**A table of maximum shift of a host atom and defect formation energy for point defects in crystals that contain zirconium**

This table covers 14 point defects in crystals that contain zirconium. The maximum shift of a host atom and defect formation energy shown for each were computed with PET-OMat-S, and the runs were done in UPET 0.3.1.

```
crystal	crystal structure	defect	max. shift of a host atom (Å)	defect formation energy (eV)
Zr3Sn	Fm-3m	Zr-on-Sn antisite, cell of 32 atoms	0.015	0.23
ZrHfO4	P-4m2	Hf-on-Zr antisite, cell of 24 atoms	0.017	-0.27
ZrNi5	F-43m	Ni vacancy (16-fold site), cell of 23 atoms	0.023	1.16
ZrHfSe2O2	Pmm2	Hf-on-Zr antisite, cell of 24 atoms	0.030	-0.10
ZrHfW4	F-43m	W vacancy, cell of 23 atoms	0.043	3.52
Zr6CN3	R3	N vacancy (site 2 of 3), cell of 29 atoms	0.083	3.75
Zr2Al	P6_3/mmc	Zr vacancy (11-fold site), cell of 35 atoms	0.107	2.33
Zr2Hf3C2N3	Cm	Hf vacancy (site 1 of 3), cell of 29 atoms	0.123	4.76
Zr2Hf3N5	R-3m	H interstitial, cell of 31 atoms	0.130	1.25
CaZrPt6	P4/mmm	Ca vacancy, cell of 31 atoms	0.133	3.48
Zr4HfC2N3	R3m	Zr vacancy (site 2 of 4), cell of 29 atoms	0.142	3.65
ZrNbCN	R3m	Zr vacancy, cell of 27 atoms	0.155	4.17
ZrHfGe2O8	I-4	Ge vacancy (site 2 of 2), cell of 23 atoms	0.180	10.46
Zr4O	R-3	Zr interstitial, cell of 31 atoms	0.663	2.76
```

If you sort the crystals by maximum shift of a host atom, the defect formation energy mostly increases along with it, though a few crystals break the pattern. One exception is the Zr interstitial in Zr4O, with a maximum shift of a host atom of 0.663 Å and a defect formation energy of 2.76 eV, compared with the Hf vacancy in Zr2Hf3C2N3, with a maximum shift of a host atom of 0.123 Å and a defect formation energy of 4.76 eV. Its maximum shift of a host atom is larger, but its defect formation energy is lower. For the defect energies, the defects are neutral and atoms are exchanged with the pure elements.